# Crystals of two elements: density and volume per atom

For 9 crystals of two elements, density and volume per atom were calculated with PW91, using SIESTA 5.4.2. The table gives the results. The formula alone gives the mean atomic mass. It is not an output of the calculations.

```
crystal     structure  mean atomic mass (u)  density (g/cm³)  volume per atom (Å³)
MgTe         wurtzite                  76.0            3.602                 35.02
Mg2Sn    antifluorite                  55.8            3.489                 26.54
GaAs         wurtzite                  72.3            4.996                 24.04
MgCl2          rutile                  31.7            2.302                 22.89
LiS             P-62m                  19.5            1.859                 17.42
AuPt           P4/mmm                 196.0           19.233                 16.92
VW          CsCl type                 117.4           13.234                 14.73
AlRh        CsCl type                  64.9            7.896                 13.66
NiO              R-3m                  37.3            6.756                  9.18
```

19.233 g/cm³ for AuPt is the highest density listed. The lowest is 1.859 g/cm³, for LiS. Sorting by density brings out a trend. A higher density generally means a higher mean atomic mass. Against the trend, AlRh has a higher density than MgTe, 7.896 g/cm³ against 3.602 g/cm³, and a mean atomic mass that is lower, 64.9 u against 76.0 u. The heavier atoms of MgTe would raise its density, but they take up more room: 35.02 Å³ per atom, versus 13.66 Å³ for AlRh. Since density is mean atomic mass over volume per atom, this is what makes MgTe the less dense crystal. Mean density: 3.131 g/cm³ for the 3 crystals that contain magnesium, 8.996 g/cm³ for the others.